Overview of the calculated density of states near the Fermi level and formation energy of crystals that contain tantalum

Listed below are the density of states near the Fermi level and formation energy of 9 crystals that contain tantalum, as calculated with PBE in Quantum ESPRESSO. The mean atomic mass is not a result of the calculations but follows directly from the chemical formula.

```
crystal    structure  DOS within 0.2 eV of the Fermi level (states/eV per atom)  formation energy (eV/atom)  mean atomic mass (u)
Ta4N5           I4/m                                                        0.2                      -1.116                  88.2
Sr2TiTaO6     P4/mmm                                                        0.2                      -3.038                  50.0
Ta2Mo2CN3       P3m1                                                        0.3                      -0.631                  76.0
TaNb3C3          R3m                                                        0.3                      -0.597                  70.8
Ta2VSi6         C222                                                        0.4                      -0.461                  64.6
Ta4B3            R3m                                                        0.5                      -0.501                 108.0
TaWMoN3         P3m1                                                        0.5                      -0.502                  83.8
TaAlNiRu        P4mm                                                        0.9                      -0.459                  91.9
TaAu7          Im-3m                                                        1.5                       0.220                 195.0
```

Values of the formation energy range from -3.038 eV/atom for Sr2TiTaO6 to 0.220 eV/atom for TaAu7. A broad positive relation between density of states near the Fermi level and formation energy is seen: the crystals with a higher density of states near the Fermi level mostly show a higher formation energy. One deviation is seen for TaWMoN3 compared with Ta2VSi6: the density of states near the Fermi level is higher for TaWMoN3 (0.5 states/eV per atom) than for Ta2VSi6 (0.4 states/eV per atom), whereas the formation energy of TaWMoN3 (-0.502 eV/atom) is lower than that of Ta2VSi6 (-0.461 eV/atom).